For 13 crystals that contain lead, band gap and volume per atom were calculated with PBE+D3(BJ) in VASP. The table sums up what came out.

\begin{tabular}{lrrr}
\hline
crystal & structure & band gap (eV) & volume per atom (Å³) \\
\hline
BaPbF4 & P4/nmm & 4.1 & 17.8 \\
Ta2PbS6 & C2/m & 0.0 & 19.8 \\
PbO & P4/nmm & 1.2 & 20.2 \\
VSnPbC & Pmm2 & 0.0 & 21.3 \\
HgPbF6 & P4/mmm & 0.0 & 21.5 \\
TiZnPbS4 & R3m & 0.0 & 22.3 \\
PtPb2 & I4/mmm & 0.0 & 24.1 \\
MgPbSeS & P3m1 & 0.4 & 27.1 \\
CdPbSeS & P3m1 & 0.2 & 28.7 \\
HgPbSeS & P-6m2 & 0.0 & 31.7 \\
PbBi4Te7 & P-3m1 & 0.3 & 33.7 \\
MgPbI2Br2 & Pmm2 & 2.3 & 39.4 \\
PbI2 & P3m1 & 2.2 & 41.9 \\
\hline
\end{tabular}

Crystals that contain sulfur (5 of them) average 0.1 eV in band gap, compared with 1.3 eV for the remainder. Knowing the band gap of a crystal here tells you little about its volume per atom.